A table of transverse speed of sound and mean nearest-neighbour distance for crystals that contain indium

All of the numbers in the following table come from calculations with MACE-MPA-0, run in MACE 0.3.16. They give the transverse speed of sound and mean nearest-neighbour distance of 8 crystals that contain indium.

\begin{tabular}{lrr}
\hline
crystal & transverse speed of sound (km/s) & mean nearest-neighbour distance (Å) \\
\hline
LaIn2Sn (P4/mmm) & 1.96 & 3.337 \\
AgInTe2 (R3m) & 1.13 & 2.799 \\
InNi2 (C2/m) & 1.84 & 2.498 \\
AlIn2Fe3Co6 (Immm) & 3.00 & 2.483 \\
Al8In2SbAs4P5 (Cm) & 3.10 & 2.429 \\
ZnIn4CdO8 (F-43m) & 2.75 & 2.155 \\
ScAl4Ga2InO12 (P1) & 4.09 & 1.858 \\
Na2AlInSi4O12 (C2) & 4.14 & 1.747 \\
\hline
\end{tabular}

There is a clear inverse trend between the mean nearest-neighbour distance and the transverse speed of sound. On the whole, the crystals with a larger mean nearest-neighbour distance show a lower transverse speed of sound. We should not expect the rule to hold for every pair. For LaIn2Sn and AgInTe2, the mean nearest-neighbour distance values are 3.337 Å and 2.799 Å, so LaIn2Sn has the larger one, but the transverse speed of sound values are 1.96 km/s and 1.13 km/s, and the transverse speed of sound of LaIn2Sn is higher. Of all the crystals listed, LaIn2Sn has the largest mean nearest-neighbour distance (3.337 Å) and Na2AlInSi4O12 the smallest (1.747 Å).